### Volume per atom and formation energy for a set of crystals of space group I4/mmm that contain chlorine

The table lists volume per atom and formation energy for 9 crystals of space group I4/mmm that contain chlorine. All values were calculated with SevenNet-0 in SevenNet 0.13.0.

| crystal | volume per atom (Å³) | formation energy (eV/atom) |
|---|---|---|
| Sr2TiN2Cl2 | 18.5 | -1.7390 |
| Na5Br4Cl | 26.6 | -1.7103 |
| K2MgCl4 | 28.3 | -2.0059 |
| Cs2Sn2BrCl5 | 36.7 | -1.5045 |
| Rb2HfI2Cl4 | 37.4 | -1.8392 |
| K2ReI4Cl2 | 37.6 | -0.9821 |
| Cs2Sr2BrCl5 | 38.5 | -2.3328 |
| Cs2Pb2BrCl5 | 38.7 | -1.5743 |
| CsRb3Br2Cl2 | 42.0 | -1.9432 |

No clear relation between the formation energy and the volume per atom is seen in this table. K2ReI4Cl2 has the highest formation energy in the table, at -0.9821 eV/atom. Cs2Sr2BrCl5 has the lowest, at -2.3328 eV/atom.